### Crystals of space group Pmm2 and their calculated density, density of states near the Fermi level, volume per atom and maximum atomic spin moment

The table below lists the density, density of states near the Fermi level, volume per atom and maximum atomic spin moment of 10 crystals of space group Pmm2, as calculated with PBEsol in VASP 6.6.1.

| crystal | density (g/cm³) | DOS within 0.2 eV of the Fermi level (states/eV per atom) | volume per atom (Å³) | max. spin moment of an atom (μB) |
|---|---|---|---|---|
| Ag3Ir | 13.511 | 0.7 | 15.85 | 0.2 |
| CoCu4Ag3 | 9.934 | 0.7 | 13.30 | 1.3 |
| MnCoNiPt | 12.448 | 1.1 | 12.26 | 3.2 |
| Co3RhRu4 | 11.610 | 1.2 | 12.23 | 1.0 |
| CoCu3 | 9.323 | 0.8 | 11.11 | 1.4 |
| Co6CuPd | 9.795 | 1.0 | 11.09 | 1.6 |
| MnCo2Ni4Pd | 9.626 | 1.5 | 11.08 | 2.6 |
| Zr2HfVN4 | 8.833 | 0.4 | 11.00 | 1.1 |
| LiMn2AgO4 | 5.594 | 0.4 | 10.71 | 3.8 |
| FeCo2Ni4Cu | 9.262 | 0.9 | 10.58 | 2.6 |

A larger volume per atom is generally accompanied by a higher density in this table. One exception is CoCu4Ag3. Its volume per atom of 13.30 Å³ exceeds the 12.26 Å³ of MnCoNiPt, while its density, at 9.934 g/cm³, is lower than that of MnCoNiPt, at 12.448 g/cm³.

We recall that density equals the mean atomic mass over the volume per atom. If the mass is given in u and the volume in Å³, the factor 1.6605 converts the result to g/cm³. With volumes per atom of 10.71 Å³ and 10.58 Å³, LiMn2AgO4 and FeCo2Ni4Cu are almost alike in this respect, yet the density is 5.594 g/cm³ for the one and 9.262 g/cm³ for the other. Among these crystals, Ag3Ir has the highest density and LiMn2AgO4 the lowest.